For 19 point defects in crystals that contain oxygen, VASP 6.6.1 calculations at the HSEsol level give the gap between filled and empty levels and maximum atomic spin moment shown below. Structures were relaxed beforehand with r2SCAN.

| crystal | crystal structure | defect | gap between filled and empty levels (eV) | max. spin moment of an atom (μB) |
|---|---|---|---|---|
| ZrO2 | P4_2/nmc | Y-doped, cell of 24 atoms | 0.000 | 0.08 |
| TiO2 | Pbcn | V-doped, cell of 24 atoms | 2.854 | 0.98 |
| K3TaNb2O9 | Cm | 11.1% N | 0.000 | 0.59 |
| MnAgPO4 | P-1 | Si-doped, cell of 28 atoms | 0.140 | 4.54 |
| HfO2 | rutile | 12.5% F | 0.377 | 0.36 |
| LiIO3 | P6_3 | Cd-doped, cell of 30 atoms | 0.150 | 0.06 |
| MgScGaO4 | Imma | Mg vacancy, cell of 27 atoms | 1.417 | 0.44 |
| Na3ClO | Pm-3m | Cl vacancy, cell of 39 atoms | 0.457 | 0.01 |
| MnAl2O4 | spinel | Ag-doped, cell of 56 atoms | 0.432 | 4.49 |
| SiO2 | P3_221 | Al-doped, cell of 27 atoms | 0.395 | 0.34 |
| Al2SiO5 | P-1 | Al-on-Si antisite (site 1 of 2), cell of 32 atoms | 0.279 | 0.49 |
| Hf3SnO8 | Immm | Al-doped, cell of 24 atoms | 0.411 | 0.25 |
| SrCu2O2 | I4_1/amd | 25% N | 0.783 | 0.40 |
| HfSn3O8 | Pmmm | Sn vacancy (site 3 of 3), cell of 23 atoms | 0.000 | 0.54 |
| MgZn2O3 | R3 | Cu-doped, cell of 24 atoms | 2.787 | 0.78 |
| Ta2O5 | Pmmn | 25% Al | 0.000 | 0.86 |
| Zr2HfTiO8 | I-42m | F-doped, cell of 24 atoms | 2.011 | 0.88 |
| MnWO4 | P2/c | O vacancy (next to 1 Mn and 2 W), cell of 23 atoms | 1.586 | 4.55 |
| Sc3InO6 | Cm | 16.7% Zn | 0.523 | 0.25 |

In this table, gap between filled and empty levels and maximum atomic spin moment show no clear relation.